Here we consider 10 crystals that contain oxygen and report their transverse speed of sound, shear modulus and mean nearest-neighbour distance, which were calculated at the MACE-MPA-0+D3(BJ) level with MACE.

| crystal | structure | transverse speed of sound (km/s) | shear modulus (GPa) | mean nearest-neighbour distance (Å) |
|---|---|---|---|---|
| BaTiO3 | cubic perovskite | 4.304 | 112 | 2.17 |
| YAl2GaO6 | R3 | 4.126 | 86 | 1.94 |
| Cs2TaNbO6 | P4/mmm | 3.838 | 109 | 2.24 |
| Li4TaNb3O12 | R3 | 3.508 | 65 | 1.93 |
| YNbO4 | P2/c | 3.392 | 63 | 1.99 |
| SrSc2TiO6 | Imm2 | 3.212 | 44 | 1.98 |
| HfTiPb2O6 | P4/mmm | 3.108 | 89 | 2.15 |
| ZrSiO4 | F-43m | 2.629 | 15 | 1.69 |
| AlFeBi2O6 | R3 | 2.585 | 55 | 2.02 |
| ZnTeO4 | F-43m | 1.525 | 6 | 1.86 |

In terms of transverse speed of sound, the table spans from ZnTeO4, at 1.525 km/s, up to BaTiO3, at 4.304 km/s. In most cases, a crystal with a higher transverse speed of sound than another also has a higher shear modulus. An example of an exception is provided by Li4TaNb3O12 and HfTiPb2O6. The transverse speed of sound is higher for Li4TaNb3O12 (3.508 km/s) than for HfTiPb2O6 (3.108 km/s), but the shear modulus is lower for Li4TaNb3O12, at 65 GPa against 89 GPa.

It should be kept in mind that such calculations say nothing about whether every one of these crystals can be synthesised. Some are known only on paper.